This table holds calculated mean nearest-neighbour distance and maximum atomic spin moment for 11 crystals that contain lutetium. The method was PBE, run in VASP 6.6.1. The mean atomic mass is not a calculated result. It follows from the formula.

```
crystal        structure  mean atomic mass (u)  mean nearest-neighbour distance (Å)  max. spin moment of an atom (μB)
NaLuVO4             I4mm                 44.70                               1.9744                              0.75
LuFe2O4             C2/m                 50.09                               2.0001                              3.59
LuGaFeO4             R3m                 52.08                               2.0060                              3.56
LuFeAg2O4           C2/m                 63.82                               2.0807                              3.98
Lu2Co3Si5           Ibam                 66.72                               2.3799                              0.24
LuAg2RuO4           C2/m                 69.47                               2.1021                              0.76
LaLuCrGa6          F-43m                 87.13                               2.6521                              2.14
Lu2Ga8Fe          P4/mmm                 87.60                               2.7351                              0.94
LuMn6Sn6          P6/mmm                 93.60                               2.7580                              2.32
LuFe2        cubic Laves                 95.55                               2.6717                              1.82
EuLu3Cd2Hg2        P-4m2                162.86                               3.1909                              6.56
```

The maximum atomic spin moment and the mean atomic mass are not clearly related here. For EuLu3Cd2Hg2, the maximum atomic spin moment is 6.56 μB. No other crystal here reaches that. At the other end stands Lu2Co3Si5, with 0.24 μB.